## Values of ionisation energy, minimum direct gap and electron affinity in films with (100) faces

The table below lists the ionisation energy, minimum direct gap and electron affinity of 10 films with (100) faces, all calculated with HSE06 in VASP. Before the calculations reported here, each structure was relaxed with PBE.

| crystal | crystal structure | film | ionisation energy (eV) | minimum direct gap (eV) | electron affinity (eV) |
|---|---|---|---|---|---|
| TiSnO4(100) | Cmmm | 10.0 Å | 8.62 | 2.493 | 6.132 |
| ZrHfO4(100) | Cmmm | 10.3 Å | 8.02 | 4.238 | 3.868 |
| ZrTiO4(100) | – | 8 Å, O at the surface | 7.85 | 4.811 | 3.324 |
| PbSbBrO2(100) | I4mm | 7.9 Å | 6.15 | 2.783 | 3.392 |
| Mg5Te2S3(100) | I-4m2 | 6.4 Å | 5.74 | 2.746 | 2.992 |
| AlGaInAs3(100) | Imm2 | 8.3 Å | 5.42 | 1.757 | 3.706 |
| Ga3SbAs2(100) | I-4m2 | 8.4 Å | 5.09 | 1.350 | 3.744 |
| Sc2GeTe4(100) | I-4m2 | 8.9 Å | 5.07 | 1.172 | 3.895 |
| LiP5(100) | Pna2_1 | 5.3 Å | 4.97 | 1.401 | 3.638 |
| SnPbSe2(100) | P4/nmm | 6.5 Å | 4.73 | 1.385 | 3.854 |

Broadly, where the minimum direct gap is larger, the ionisation energy is higher too. One departure concerns ZrTiO4(100) and TiSnO4(100). With 4.811 eV, ZrTiO4(100) has a larger minimum direct gap than TiSnO4(100) with 2.493 eV, but its ionisation energy is lower: 7.85 eV compared with 8.62 eV.